## A computational survey of minimum direct gap, electron affinity and ionisation energy in sheets that contain selenium

For 9 sheets that contain selenium, the table lists the minimum direct gap, electron affinity and ionisation energy as computed with revTPSS. I ran all calculations in VASP. The geometries come from an earlier relaxation with PBE+D3(BJ), not from the method used for the properties.

```
crystal                       form  minimum direct gap (eV)  electron affinity (eV)  ionisation energy (eV)
SnSeS                     2 layers                    1.259                    5.45                    6.31
GeSn2Se6                  3 layers                    0.338                    5.53                    5.86
WMoSe4                    2 layers                    1.333                    3.94                    5.08
HfSe2         parallel, Se over Hf                    1.480                    5.15                    5.55
MoSe2                 single layer                    1.563                    3.82                    5.38
Zr2Se3S               single layer                    0.548                    5.29                    5.76
WSe2                      4 layers                    1.597                    3.87                    4.87
Ga3In3Te2Se4          single layer                    1.601                    3.98                    5.58
InSe                      3 layers                    1.016                    4.63                    5.60
```

- Of all entries, Ga3In3Te2Se4 has the largest minimum direct gap (1.601 eV) and GeSn2Se6 the smallest (0.338 eV).
- Across the table, the minimum direct gap and the electron affinity broadly move in opposite directions.
- An exception: Ga3In3Te2Se4 has a larger minimum direct gap than MoSe2 (1.601 eV against 1.563 eV), yet its electron affinity of 3.98 eV is larger than the 3.82 eV of MoSe2.